## Calculated density, volume per atom, band gap and density of states near the Fermi level for crystals that contain mercury

This table covers 8 crystals that contain mercury. Their density, volume per atom, band gap and density of states near the Fermi level come from HSE06 calculations run in the unnamed plane-wave code.

```
crystal        structure  density (g/cm³)  volume per atom (Å³)  band gap (eV)  DOS within 0.2 eV of the Fermi level (states/eV per atom)
HgS            rock salt             9.25                20.890          0.000                                                       0.34
Sr2HgPt              R3m             6.44                36.800          0.000                                                       0.51
Hg2C        antifluorite            12.82                17.837          0.000                                                       0.23
HgPb2Te2Se        I4/mmm             8.15                32.249          0.000                                                       0.10
HgSn2Te2Se        I4/mmm             7.19                29.742          0.000                                                       0.12
Cd3HgO4            Pm-3m             9.35                13.355          0.000                                                       0.07
HgO                  R3m            10.25                17.541          0.000                                                       0.05
AlCu5Hg2          I4/mmm            10.68                14.499          0.000                                                       0.23
```

- As the density increases, the volume per atom mostly decreases.
- Compare Hg2C with Cd3HgO4: the density is 12.82 g/cm³ against 9.35 g/cm³, while the volume per atom is 17.837 Å³ against 13.355 Å³, so Hg2C has the larger volume per atom despite the higher density.
- Hg2C takes up more volume per atom than Cd3HgO4 yet has the higher density. The explanation is its mean atomic mass of 137.73 u, against 75.23 u. Density is mean atomic mass divided by volume per atom, so heavier atoms can outweigh a larger volume.
- At 12.82 g/cm³, the density of Hg2C is the highest in the set, and at 6.44 g/cm³, that of Sr2HgPt is the lowest.